## Crystals of the CsCl type: bulk modulus, longitudinal speed of sound, Poisson's ratio and lattice parameter a

Below, 7 crystals of the CsCl type are listed together with their bulk modulus, longitudinal speed of sound, Poisson's ratio and lattice parameter a. All values were computed in VASP with PBEsol.

| crystal | bulk modulus (GPa) | longitudinal speed of sound (km/s) | Poisson's ratio | a (Å) |
|---|---|---|---|---|
| HfCu | 142.1 | 3.833 | 0.4034 | 3.191 |
| ZrCu | 129.0 | 4.689 | 0.3958 | 3.227 |
| TiCu | 141.7 | 5.498 | 0.3627 | 3.041 |
| VRu | 280.7 | 6.371 | 0.3601 | 2.970 |
| LaCu | 59.1 | 3.393 | 0.3592 | 3.590 |
| KNa | 5.4 | 2.918 | 0.3194 | 4.704 |
| CaHg | 42.6 | 3.085 | 0.2681 | 3.721 |

A higher longitudinal speed of sound is, for most entries, accompanied by a smaller lattice parameter a. The trend does not hold for ZrCu and HfCu. Although the longitudinal speed of sound of ZrCu, 4.689 km/s, is higher than that of HfCu, 3.833 km/s, the lattice parameter a of ZrCu (3.227 Å) is larger than that of HfCu (3.191 Å). No crystal in the table exceeds the longitudinal speed of sound of VRu (6.371 km/s), and none falls below that of KNa (2.918 km/s).